Here we collect volume per atom and maximum zone-centre phonon frequency without LO shift of 14 crystals of space group P2_1/c, each value calculated with SevenNet-0 using SevenNet 0.13.0.

| crystal | volume per atom (Å³) | max. phonon at Γ, no LO shift (cm⁻¹) |
|---|---|---|
| AgP2 | 18.8 | 345.09 |
| Rb2SrSnBr6 | 39.4 | 144.51 |
| NbAlO4 | 9.6 | 758.86 |
| Al9Ru2 | 16.4 | 319.78 |
| CdGeN2 | 14.5 | 691.04 |
| YTaO4 | 12.8 | 827.26 |
| NiPdGe2 | 15.1 | 226.20 |
| Zn2SiSnO6 | 9.9 | 745.50 |
| LuScAl2Se6 | 23.7 | 326.25 |
| LuScAl2S6 | 20.2 | 406.69 |
| ScTaO4 | 12.0 | 824.86 |
| MgGeN2 | 12.6 | 737.36 |
| TiSe2O6 | 15.2 | 849.66 |
| TiO2 | 9.9 | 750.92 |

The table shows the maximum zone-centre phonon frequency without LO shift mostly running against the volume per atom: larger volume per atom, lower maximum zone-centre phonon frequency without LO shift. Compare TiSe2O6 with Zn2SiSnO6: the volume per atom of TiSe2O6 is larger (15.2 Å³ against 9.9 Å³), and still its maximum zone-centre phonon frequency without LO shift is higher, at 849.66 cm⁻¹ against 745.50 cm⁻¹. The comparison of LuScAl2S6 with NiPdGe2 yields a further exception. Here LuScAl2S6 shows the larger volume per atom, 20.2 Å³ against 15.1 Å³ for NiPdGe2, and still its maximum zone-centre phonon frequency without LO shift is higher, namely 406.69 cm⁻¹ rather than 226.20 cm⁻¹. Rb2SrSnBr6 has the largest volume per atom in the table, at 39.4 Å³, and NbAlO4 the smallest, at 9.6 Å³.